Computed volume per atom, density and band gap across crystals that contain tungsten

The following values of volume per atom, density and band gap were calculated for 11 crystals that contain tungsten with PBEsol+U, using VASP.

```
crystal         volume per atom (Å³)  density (g/cm³)  band gap (eV)
WMoO6 (P4mm)                    13.9              5.6          0.302
WMoO6 (Fm-3m)                   13.7              5.7          0.332
WMoO6 (P4/mmm)                  13.7              5.7          0.174
WSeO2 (P4/mmm)                  17.9              6.8          0.000
WO3 (P4/nmm)                    13.9              6.9          0.434
ScWO4 (Cmmm)                    11.6              7.0          0.000
TiWO4 (I-4m2)                   11.0              7.4          0.000
LaWO4 (Cmmm)                    14.3              7.5          0.000
In6WO12 (R-3)                   12.4              7.5          2.007
ZnCdW2O8 (P2)                   11.7              8.0          2.955
LuWO4 (Cmmm)                    12.5              9.4          0.000
```

Sorting by the band gap does not bring the volume per atom into any recognizable order.